Calculated values, rSCAN in VASP 6.6.1: band gap, ionisation energy and electron affinity for 6 sheets that contain bismuth, one row per crystal. All geometries come from an earlier relaxation with PBE+D3(BJ).

| crystal | form | band gap (eV) | ionisation energy (eV) | electron affinity (eV) |
|---|---|---|---|---|
| Bi4Te2Se3S | 2 layers | 0.62 | 5.471 | 4.855 |
| MnBi2Te4 | 2 layers | 0.77 | 4.760 | 3.994 |
| BiSbTe2Se | single layer | 1.00 | 5.314 | 4.315 |
| Bi2Te3 | turned 180°, Te over Te | 1.08 | 5.364 | 4.284 |
| Bi2Te2Se | single layer | 1.18 | 5.618 | 4.441 |
| BiBr3 | 2 layers | 3.16 | 7.463 | 4.300 |

The band gap of BiBr3, 3.16 eV, is the largest band gap here, while that of Bi4Te2Se3S, 0.62 eV, is the smallest band gap. I see a tendency for the ionisation energy to be higher where the band gap is larger. I note BiSbTe2Se as an exception. Against Bi4Te2Se3S, it has the larger band gap (1.00 eV against 0.62 eV), while its ionisation energy is lower (5.314 eV against 5.471 eV).